Electron affinity, mean nearest-neighbour distance and ionisation energy of sheets that contain cadmium

For 11 sheets that contain cadmium, electron affinity, mean nearest-neighbour distance and ionisation energy were calculated with r2SCAN+D3(BJ), using VASP. The results are collected below.

```
crystal,form,electron affinity (eV),mean nearest-neighbour distance (Å),ionisation energy (eV)
CdCl2,"turned 180°, Cl over Cl",3.839,2.6431,8.349
MgCd2Cl6,2 layers,3.633,2.5398,8.310
CdMoTeO6,2 layers,4.836,1.8631,8.300
Zn3CdCl8,2 layers,3.243,2.4808,8.157
Cd3Br4Cl2,2 layers,3.849,2.7104,7.705
CdBr2,"parallel, Br over Cd",3.866,2.7888,7.584
ZnCdBr2Cl2,2 layers,3.546,2.5532,7.547
CdGeBr6,2 layers,5.424,2.5324,7.249
Cd2I3Cl,single layer,3.922,2.8738,6.626
CdI2,2 layers,3.826,3.0021,6.616
CdPSe3,2 layers,4.146,2.3159,5.897
```

The mean nearest-neighbour distance ranges from 1.8631 Å for CdMoTeO6 to 3.0021 Å for CdI2. Ionisation energy and mean nearest-neighbour distance do not appear to be linked in any clear way here.